### Data on distance to the site's neighbours and change in volume per atom for point defects in crystals that contain copper

Calculations with PET-MAD-S 1.6 in UPET give the distance to the site's neighbours and change in volume per atom of 7 point defects in crystals that contain copper, collected in the table.

| crystal | crystal structure | defect | mean distance to neighbours (Å) | change in volume (%) |
|---|---|---|---|---|
| Cu2O | Pn-3m | 12.5% N | 1.80 | -0.4 |
| Cu | fcc | Li-doped, cell of 27 atoms | 2.53 | 0.0 |
| Cu3Ag3Sn2 | Pmm2 | 12.5% In | 2.90 | 0.6 |
| YCu | CsCl type | Ag-doped, cell of 32 atoms | 3.06 | 1.0 |
| MgCu5S6 | Cm | 10% Al | 2.27 | 1.3 |
| Zn4Ni3Cu | I4/mmm | 8.33% Ag, +1.6% biaxial strain in the (001) plane | 2.64 | 2.2 |
| LaCuO3 | R-3c | 25% Cd | 2.13 | 6.2 |

The data give no clear link between the distance to the site's neighbours and the change in volume per atom. At the extremes of change in volume per atom lie LaCuO3 with 25% Cd, with 6.2 %, and Cu2O with 12.5% N, with -0.4 %.